**Computed band gaps for crystals that contain oxygen**

For this table we took 11 crystals that contain oxygen and ran PBEsol calculations in VASP to get their band gaps. All the crystal structures had been relaxed beforehand with PBE, and those were the structures the calculations used. The mean atomic mass in the table was not a calculated result. It followed directly from the formula.

| crystal | structure | band gap (eV) | mean atomic mass (u) |
|---|---|---|---|
| K2NbBiO6 | Fm-3m | 0.151 | 47.6 |
| Ta2O5 | Cmmm | 2.082 | 63.1 |
| Y2TiAlO6 | P4/mmm | 0.000 | 34.9 |
| Mg4As2O9 | P-3c1 | 2.994 | 26.1 |
| ZnCdO2 | R3m | 0.000 | 52.4 |
| FeO | P4_2/mmc | 0.000 | 35.9 |
| BiVO4 | I4_1/amd | 2.600 | 54.0 |
| HfTiO4 | Pc | 3.062 | 48.4 |
| TiIrO3 | R-3 | 0.000 | 57.6 |
| YNbO4 | P2_1/c | 2.092 | 41.0 |
| InAg2SbO5 | P4mm | 0.000 | 59.1 |

Between band gap and mean atomic mass we found no clear relation in this table. With almost equal band gaps (2.082 eV for Ta2O5, 2.092 eV for YNbO4), the two still differed clearly in mean atomic mass, 63.1 u against 41.0 u.